Listed here are 9 films with (100) faces together with their work function and density of states near the Fermi level. The values were computed with WC in Quantum ESPRESSO. The structures used were those relaxed previously with PBE, a separate method.

```json
[
  {"crystal": "Zr2Zn(100)", "crystal structure": "–", "film": "8 Å, Zn at the surface", "work function (eV)": 3.5, "DOS within 0.2 eV of the Fermi level (states/eV per atom)": 1.183},
  {"crystal": "Zr10Zn3Au2(100)", "crystal structure": "–", "film": "8 Å, Au at the surface", "work function (eV)": 3.7, "DOS within 0.2 eV of the Fermi level (states/eV per atom)": 1.162},
  {"crystal": "WMo6(100)", "crystal structure": "C2/m", "film": "9.0 Å", "work function (eV)": 4.1, "DOS within 0.2 eV of the Fermi level (states/eV per atom)": 0.818},
  {"crystal": "HfCoNiSi2(100)", "crystal structure": "I-4m2", "film": "7.5 Å", "work function (eV)": 4.5, "DOS within 0.2 eV of the Fermi level (states/eV per atom)": 0.769},
  {"crystal": "ZrTiSi2(100)", "crystal structure": "–", "film": "8 Å, Ti at the surface", "work function (eV)": 3.8, "DOS within 0.2 eV of the Fermi level (states/eV per atom)": 0.579},
  {"crystal": "Zr2TiNiSi4(100)", "crystal structure": "–", "film": "8 Å, Ni at the surface", "work function (eV)": 4.1, "DOS within 0.2 eV of the Fermi level (states/eV per atom)": 0.545},
  {"crystal": "TaVSe4(100)", "crystal structure": "Cmmm", "film": "8.7 Å", "work function (eV)": 5.3, "DOS within 0.2 eV of the Fermi level (states/eV per atom)": 0.512},
  {"crystal": "WO2(100)", "crystal structure": "rutile", "film": "7.5 Å", "work function (eV)": 6.0, "DOS within 0.2 eV of the Fermi level (states/eV per atom)": 0.365},
  {"crystal": "Cu2Sb(100)", "crystal structure": "P4/nmm", "film": "10.1 Å", "work function (eV)": 4.6, "DOS within 0.2 eV of the Fermi level (states/eV per atom)": 0.307}
]
```

The work function ranges from 3.5 eV for Zr2Zn(100) to 6.0 eV for WO2(100). The data indicate that a smaller work function is usually found alongside a higher density of states near the Fermi level. An exception is found in WMo6(100) and ZrTiSi2(100): the density of states near the Fermi level of WMo6(100) is higher (0.818 states/eV per atom against 0.579 states/eV per atom), but its work function of 4.1 eV is larger than the 3.8 eV of ZrTiSi2(100). A mean work function of 3.8 eV is found for the 4 crystals that contain zirconium, and one of 4.9 eV for the others.